Calculated mean nearest-neighbour distance and effective hole mass of crystals that contain cadmium

This page gathers mean nearest-neighbour distance and effective hole mass for 14 crystals that contain cadmium. None of these numbers are measured. They come from r2SCAN+D3(BJ) calculations run in VASP. The mean atomic mass in the table is not a calculated result. It follows directly from the formula.

```
crystal            structure  mean nearest-neighbour distance (Å)  mean atomic mass (u)  hole mass (mₑ)
CdH2O2                 P-3m1                               1.2365                    29             1.2
CdAl2O4               spinel                               1.9591                    33             0.8
MgCd2SnO4               Amm2                               2.0470                    54             0.7
ZnCdSn2O4               P4mm                               2.1336                    60             0.6
K6ZnCdH10              I-42m                               2.1534                    23             2.0
CdSnO2                P4/nmm                               2.2235                    66             0.6
CdSe4S                Pmn2_1                               2.3488                    77             0.5
BeCd5Se3S3              P3m1                               2.4690                    75             0.4
Na2CdCl2F2            P4/mmm                               2.4724                    38             1.1
ZnCd5Se3S3              P3m1                               2.5241                    80             0.3
Cd5HgSe3S3              P3m1                               2.5662                    91             0.3
Cd5PbSe3S3              P3m1                               2.5922                    92             0.5
RbCdCl3     cubic perovskite                               2.8102                    61             0.6
CdI2                  P6_3mc                               3.0002                   122             0.7
```

Crystals with a higher mean atomic mass tend to have a smaller effective hole mass, though not in every case. Compare CdI2 with BeCd5Se3S3: CdI2 has a higher mean atomic mass (122 u versus 75 u), and still its effective hole mass of 0.7 mₑ is larger than the 0.4 mₑ of BeCd5Se3S3. Crystals that contain sulfur (5 of them) have a mean effective hole mass of 0.4 mₑ, whereas the other crystals average 0.9 mₑ.